## Effective electron mass, effective hole mass and band gap of crystals that contain indium

The table lists the effective electron mass, effective hole mass and band gap of 18 crystals that contain indium. All values were calculated with SCAN in VASP. Before these calculations, each structure had been relaxed with PBE.

```json
[
  {"crystal": "Al2GaInO6", "structure": "Cm", "electron mass (mₑ)": 0.30, "hole mass (mₑ)": 4.945, "band gap (eV)": 2.5},
  {"crystal": "AlInN2O8", "structure": "C2", "electron mass (mₑ)": 0.62, "hole mass (mₑ)": 3.443, "band gap (eV)": 3.7},
  {"crystal": "Sc2GaInO6", "structure": "Cm", "electron mass (mₑ)": 0.40, "hole mass (mₑ)": 3.182, "band gap (eV)": 3.3},
  {"crystal": "ScInO3", "structure": "R3c", "electron mass (mₑ)": 0.39, "hole mass (mₑ)": 1.931, "band gap (eV)": 3.2},
  {"crystal": "ScAlGaInO6", "structure": "Cm", "electron mass (mₑ)": 0.35, "hole mass (mₑ)": 1.921, "band gap (eV)": 3.1},
  {"crystal": "YAl2In3N6", "structure": "Cm", "electron mass (mₑ)": 0.17, "hole mass (mₑ)": 1.305, "band gap (eV)": 1.2},
  {"crystal": "Y3ScAl6In2N12", "structure": "P31m", "electron mass (mₑ)": 0.27, "hole mass (mₑ)": 1.271, "band gap (eV)": 2.2},
  {"crystal": "ScAl3In2N6", "structure": "Cm", "electron mass (mₑ)": 0.25, "hole mass (mₑ)": 1.181, "band gap (eV)": 2.0},
  {"crystal": "Y3Sc2Al6InN12", "structure": "P31m", "electron mass (mₑ)": 0.29, "hole mass (mₑ)": 1.123, "band gap (eV)": 2.4},
  {"crystal": "ScAlGa2In2N6", "structure": "Cm", "electron mass (mₑ)": 0.18, "hole mass (mₑ)": 0.706, "band gap (eV)": 1.5},
  {"crystal": "AlInS3", "structure": "R3c", "electron mass (mₑ)": 0.16, "hole mass (mₑ)": 0.694, "band gap (eV)": 2.0},
  {"crystal": "AlGaIn2S6", "structure": "R3", "electron mass (mₑ)": 0.12, "hole mass (mₑ)": 0.673, "band gap (eV)": 1.2},
  {"crystal": "Sc2AlIn2N5", "structure": "I4mm", "electron mass (mₑ)": 0.32, "hole mass (mₑ)": 0.644, "band gap (eV)": 0.6},
  {"crystal": "Sc4GaIn2N7", "structure": "Imm2", "electron mass (mₑ)": 0.39, "hole mass (mₑ)": 0.637, "band gap (eV)": 1.5},
  {"crystal": "ScGa3In2N6", "structure": "Cm", "electron mass (mₑ)": 0.16, "hole mass (mₑ)": 0.497, "band gap (eV)": 1.3},
  {"crystal": "InAlN2", "structure": "P4/mmm", "electron mass (mₑ)": 0.18, "hole mass (mₑ)": 0.426, "band gap (eV)": 1.5},
  {"crystal": "InP", "structure": "zinc blende", "electron mass (mₑ)": 0.06, "hole mass (mₑ)": 0.134, "band gap (eV)": 0.8},
  {"crystal": "In4AsP3", "structure": "Cm", "electron mass (mₑ)": 0.03, "hole mass (mₑ)": 0.094, "band gap (eV)": 0.4}
]
```

The largest effective hole mass here is 4.945 mₑ, for Al2GaInO6. The smallest is 0.094 mₑ, for In4AsP3. A larger band gap usually goes with a larger effective hole mass here. This is a tendency, not a strict rule. Compare AlInS3 with YAl2In3N6. The band gap of AlInS3 is larger, at 2.0 eV versus 1.2 eV. Its effective hole mass, at 0.694 mₑ versus 1.305 mₑ, is smaller all the same. The 5 crystals that contain oxygen have a mean effective hole mass of 3.084 mₑ. The others have a mean of 0.722 mₑ.